**Computed minimum direct gap, ionisation energy and electron affinity for films that contain phosphorus**

Below are 18 films that contain phosphorus. The minimum direct gap, ionisation energy and electron affinity shown for them are r2SCAN results from VASP 6.6.1. The geometries were fixed in advance. They had been relaxed with PBE.

```json
[
  {"crystal": "AlP(10-10)", "crystal structure": "wurtzite", "film": "6.7 Å", "minimum direct gap (eV)": 2.5, "ionisation energy (eV)": 6.0, "electron affinity (eV)": 3.85},
  {"crystal": "Li3PS4(100)", "crystal structure": "I-42m", "film": "14.0 Å", "minimum direct gap (eV)": 2.3, "ionisation energy (eV)": 6.0, "electron affinity (eV)": 3.72},
  {"crystal": "AlInSbP(11-20)", "crystal structure": "P3m1", "film": "4.3 Å", "minimum direct gap (eV)": 2.1, "ionisation energy (eV)": 5.6, "electron affinity (eV)": 3.63},
  {"crystal": "Al2GaP3(010)", "crystal structure": "Imm2", "film": "11.7 Å", "minimum direct gap (eV)": 2.1, "ionisation energy (eV)": 5.8, "electron affinity (eV)": 4.21},
  {"crystal": "Al2Ga3P5(11-20)", "crystal structure": "R3m", "film": "7.8 Å", "minimum direct gap (eV)": 1.9, "ionisation energy (eV)": 5.8, "electron affinity (eV)": 4.18},
  {"crystal": "Al2PN(11-20)", "crystal structure": "R3m", "film": "6.9 Å", "minimum direct gap (eV)": 1.8, "ionisation energy (eV)": 5.5, "electron affinity (eV)": 3.73},
  {"crystal": "AlIn4P5(11-20)", "crystal structure": "R3m", "film": "8.3 Å", "minimum direct gap (eV)": 1.8, "ionisation energy (eV)": 5.6, "electron affinity (eV)": 3.86},
  {"crystal": "Ga5As2P3(100)", "crystal structure": "I-4m2", "film": "7.9 Å", "minimum direct gap (eV)": 1.7, "ionisation energy (eV)": 5.4, "electron affinity (eV)": 4.00},
  {"crystal": "Ga2In3P5(100)", "crystal structure": "I-4m2", "film": "8.2 Å", "minimum direct gap (eV)": 1.6, "ionisation energy (eV)": 5.4, "electron affinity (eV)": 3.91},
  {"crystal": "InP(110)", "crystal structure": "zinc blende", "film": "6.3 Å", "minimum direct gap (eV)": 1.4, "ionisation energy (eV)": 5.4, "electron affinity (eV)": 4.48},
  {"crystal": "AlIn2AsP2(100)", "crystal structure": "Imm2", "film": "6.2 Å", "minimum direct gap (eV)": 1.2, "ionisation energy (eV)": 5.6, "electron affinity (eV)": 4.62},
  {"crystal": "B2SbP(11-20)", "crystal structure": "P3m1", "film": "6.9 Å", "minimum direct gap (eV)": 1.1, "ionisation energy (eV)": 5.0, "electron affinity (eV)": 4.27},
  {"crystal": "AlGa2In2P5(11-20)", "crystal structure": "R3m", "film": "6.0 Å", "minimum direct gap (eV)": 1.0, "ionisation energy (eV)": 5.6, "electron affinity (eV)": 4.76},
  {"crystal": "GaInSbP(11-20)", "crystal structure": "P3m1", "film": "6.4 Å", "minimum direct gap (eV)": 0.9, "ionisation energy (eV)": 5.1, "electron affinity (eV)": 4.59},
  {"crystal": "SrCuP(11-20)", "crystal structure": "P6_3/mmc", "film": "6.2 Å", "minimum direct gap (eV)": 0.6, "ionisation energy (eV)": 3.8, "electron affinity (eV)": 3.17},
  {"crystal": "K3P(0001)", "crystal structure": "P6_3/mmc", "film": "5.1 Å", "minimum direct gap (eV)": 0.5, "ionisation energy (eV)": 2.0, "electron affinity (eV)": 1.56},
  {"crystal": "AuPS4(100)", "crystal structure": "I-4", "film": "16.4 Å", "minimum direct gap (eV)": 0.4, "ionisation energy (eV)": 5.9, "electron affinity (eV)": 5.57},
  {"crystal": "Li2AgP(0001)", "crystal structure": "P6_3/mmc", "film": "3.8 Å", "minimum direct gap (eV)": 0.3, "ionisation energy (eV)": 1.9, "electron affinity (eV)": 1.61}
]
```

The minimum direct gap and the ionisation energy tend to move together. A larger minimum direct gap usually comes with a higher ionisation energy. There can be exceptions. Not every pair follows this. For Ga5As2P3(100), the minimum direct gap is 1.7 eV, above the 0.4 eV of AuPS4(100). But the ionisation energy of Ga5As2P3(100) is 5.4 eV, which is lower than the 5.9 eV of AuPS4(100). Look at the 8 crystals that contain aluminium. On average their ionisation energy is 5.7 eV. For the rest it is 4.6 eV.